Table of transverse speed of sound, band gap and bulk modulus: crystals of three elements

For 10 crystals of three elements, the transverse speed of sound, band gap and bulk modulus were calculated with PBEsol using VASP 6.6.1, and the table gives the results.

```
crystal                    transverse speed of sound (km/s)  band gap (eV)  bulk modulus (GPa)
RbPF6 (R-3)                                           1.541            7.2               14.59
K2PdAs2 (Cmcm)                                        1.748            0.5               22.87
NaAlSe2 (I-42d)                                       1.667            2.5               29.35
LuBSe3 (R-3c)                                         2.023            1.6               60.51
La3PbS4 (Pm-3m)                                       2.412            0.0               80.01
CuAgSn (I4/mmm)                                       1.475            0.0               89.24
PtBiSe (P2_13)                                        1.735            0.0              107.86
TiSnC2 (P-4m2)                                        3.111            0.6              149.04
SrMoO3 (cubic perovskite)                             3.676            0.0              201.97
Sc3GaN4 (Cmmm)                                        5.213            0.4              211.05
```

The transverse speed of sound and the bulk modulus mostly rise together across the table. K2PdAs2 and CuAgSn run against this tendency: K2PdAs2 has the higher transverse speed of sound (1.748 km/s against 1.475 km/s), yet its bulk modulus is lower, 22.87 GPa against 89.24 GPa. K2PdAs2 and PtBiSe match closely in transverse speed of sound (1.748 km/s, 1.735 km/s) yet not in bulk modulus (22.87 GPa, 107.86 GPa). Sc3GaN4 has the highest transverse speed of sound, 5.213 km/s, while CuAgSn has the lowest, 1.475 km/s. Band gaps from PBEsol typically fall short of measured values.